The density, Grüneisen parameter and transverse speed of sound given below for 13 crystals of space group Pmma were obtained from PBEsol calculations performed with VASP 6.6.1.

```
crystal  density (g/cm³)  Grüneisen parameter at 300 K  transverse speed of sound (km/s)
SiGe               3.930                         0.581                               3.8
ScTi               3.900                         0.897                               3.1
MgCd               5.547                         1.957                               2.0
OsRe              22.012                         2.181                               3.4
IrMo              16.458                         2.189                               3.4
IrW               21.172                         2.204                               3.1
VPt               14.829                         2.205                               3.0
PtMo              16.245                         2.237                               3.1
PtW               20.884                         2.258                               2.8
NbPt              15.067                         2.274                               2.8
TaPt              19.583                         2.344                               2.5
PtRe              21.679                         2.474                               2.6
CdAu              14.081                         3.305                               1.3
```

SiGe shows the highest transverse speed of sound of all entries, 3.8 km/s. At the other end of the range lies CdAu, with 1.3 km/s. On the whole, the transverse speed of sound tends to be lower where the Grüneisen parameter is larger.

PtMo and MgCd depart from this trend: PtMo has the larger Grüneisen parameter (2.237 against 1.957), yet its transverse speed of sound is higher (3.1 km/s against 2.0 km/s). The transverse speed of sound falls steadily on going down the group in the series VPt 3.0 km/s, NbPt 2.8 km/s, TaPt 2.5 km/s.